For 18 elemental crystals, we calculated the volume per atom and density with PBEsol+D3(BJ)+ATM, using GPAW 26.7.0, and collect the results here.

\begin{tabular}{lrrr}
\hline
crystal & structure & volume per atom (Å³) & density (g/cm³) \\
\hline
Ni & bcc & 10.39 & 9.38 \\
Cu & P6\_3/mmc & 11.13 & 9.48 \\
Rh & fcc & 13.36 & 12.79 \\
Zn & hcp & 13.64 & 7.96 \\
Zn & bcc & 13.69 & 7.93 \\
Pd & fcc & 14.21 & 12.44 \\
Ag & fcc & 16.07 & 11.15 \\
Ag & hcp & 16.19 & 11.06 \\
Au & bcc & 16.95 & 19.30 \\
Ga & P2\_1/m & 17.50 & 6.62 \\
Au & Pm-3m & 19.41 & 16.85 \\
Hf & P6/mmm & 20.83 & 14.23 \\
Hf & fcc & 20.98 & 14.13 \\
Sn & bcc & 24.78 & 7.96 \\
Sn & I4\_1/amd & 25.63 & 7.69 \\
Sb & Pm-3m & 27.72 & 7.29 \\
Bi & bcc & 28.60 & 12.13 \\
I & Cmce & 36.26 & 5.81 \\
\hline
\end{tabular}

Of all entries, I has the largest volume per atom, at 36.26 Å³, and Ni the smallest, at 10.39 Å³. For these crystals, knowing the density says little about the volume per atom. Dividing the mean atomic mass by the volume per atom gives the density. For mass in u and volume in Å³, a factor of 1.6605 converts the result to g/cm³. With almost equal densities, 7.93 g/cm³ for Zn (bcc) and 7.96 g/cm³ for Sn (bcc), the two still differ clearly in volume per atom: 13.69 Å³ against 24.78 Å³.